Maximum zone-centre phonon frequency without LO shift, density, formation energy and mean nearest-neighbour distance computed for crystals that contain lead

I calculated the maximum zone-centre phonon frequency without LO shift, density, formation energy and mean nearest-neighbour distance of 10 crystals that contain lead with PET-OMat-S, using UPET 0.3.1, and the values are collected in the table below.

| crystal | structure | max. phonon at Γ, no LO shift (cm⁻¹) | density (g/cm³) | formation energy (eV/atom) | mean nearest-neighbour distance (Å) |
|---|---|---|---|---|---|
| Si5SnPbC5 | Cm | 737.1 | 5.35 | 0.49 | 2.0013 |
| Si10GePb | Cm | 482.7 | 3.52 | 0.13 | 2.3955 |
| ZrHfPb2S6 | Pmm2 | 379.5 | 5.56 | -1.03 | 2.5266 |
| Al7Pb | P4/mmm | 281.1 | 4.35 | 0.16 | 2.8799 |
| La2SnPbS6 | P2_1/c | 272.0 | 5.13 | -1.22 | 2.6854 |
| HgPb3S4 | R-3m | 232.8 | 7.70 | -0.39 | 2.9311 |
| SiPbBi2 | R3m | 215.3 | 7.68 | 0.38 | 2.9246 |
| SnPb2Se2S | I4mm | 169.9 | 7.01 | -0.51 | 2.9187 |
| ThPb2 | P4/nmm | 110.0 | 11.36 | -0.16 | 3.2621 |
| Ag2Pb3 | P-3m1 | 89.0 | 10.06 | 0.09 | 3.0696 |

Formation energy and maximum zone-centre phonon frequency without LO shift don't seem to be connected here in any obvious way.